## Calculated minimum optical phonon frequency and effective electron mass for crystals of three elements

Here are 14 crystals of three elements with their minimum optical phonon frequency and effective electron mass. These values come from r2SCAN calculations run in the unnamed plane-wave code.

| crystal | min. optical phonon at Γ (cm⁻¹) | electron mass (mₑ) |
|---|---|---|
| ScAlO3 (R-3c) | -202.75 | 2.243 |
| HfTi3O8 (P-42m) | -169.37 | 2.231 |
| CaMgC4 (Cmmm) | -139.28 | 0.475 |
| BaZn3O4 (Cmmm) | -52.02 | 0.345 |
| CsCd4P3 (R-3m) | 36.99 | 0.080 |
| MgZnSe2 (Pmc2_1) | 51.58 | 0.176 |
| Ba2MgS3 (P-3m1) | 66.15 | 0.460 |
| AlBiO3 (R32) | 70.78 | 0.599 |
| Y3In2N5 (Immm) | 86.04 | 0.174 |
| Li3TaO4 (Pmn2_1) | 92.07 | 0.693 |
| ZnSnO3 (R32) | 96.03 | 0.220 |
| ThGeO4 (I4_1/a) | 111.86 | 0.672 |
| HfPtSi (half-Heusler) | 183.50 | 1.039 |
| AlB3P4 (P-43m) | 229.53 | 0.327 |

For these crystals, knowing the minimum optical phonon frequency doesn't tell you much about the effective electron mass. The largest effective electron mass in the table belongs to ScAlO3 (2.243 mₑ). The smallest belongs to CsCd4P3 (0.080 mₑ).

Keep in mind that a negative value among these phonon frequencies marks an imaginary frequency. When one shows up, the structure is not stable in this form.